**Crystals with the half-Heusler structure: minimum direct gaps**

The minimum direct gaps were calculated for 15 crystals with the half-Heusler structure. The method is PBE. The program is Elk. The geometries used here were relaxed with another method, PBEsol. The calculations do not give the mean atomic mass. The formula does.

| crystal | minimum direct gap (eV) | mean atomic mass (u) |
|---|---|---|
| ScPtSb | 0.93 | 120.60 |
| LiAgS | 0.56 | 48.96 |
| HfNiGe | 1.25 | 103.27 |
| ScPdSb | 1.20 | 91.05 |
| TiPtSi | 1.76 | 90.34 |
| TiNF | 2.33 | 26.96 |
| LiAgTe | 0.80 | 80.80 |
| HfPtSi | 2.17 | 133.89 |
| TiNiGe | 1.40 | 59.73 |
| ScNiSb | 1.31 | 75.14 |
| SnNF | 0.38 | 50.57 |
| ZrNF | 3.81 | 41.41 |
| LiAgSe | 0.26 | 64.59 |
| ZrPtSi | 1.91 | 104.80 |
| ZrNiGe | 1.02 | 74.18 |

The minimum direct gap ranges from 0.26 eV for LiAgSe to 3.81 eV for ZrNF. No clear tendency connects the minimum direct gap with the mean atomic mass in these crystals. Consider TiNiGe 1.40 eV, ZrNiGe 1.02 eV, HfNiGe 1.25 eV. One element goes down a group from each crystal to the next. The minimum direct gap does not change in one direction. Split the table into the 3 crystals that contain lithium and the rest. The mean minimum direct gap is 0.54 eV for the first group and 1.62 eV for the second.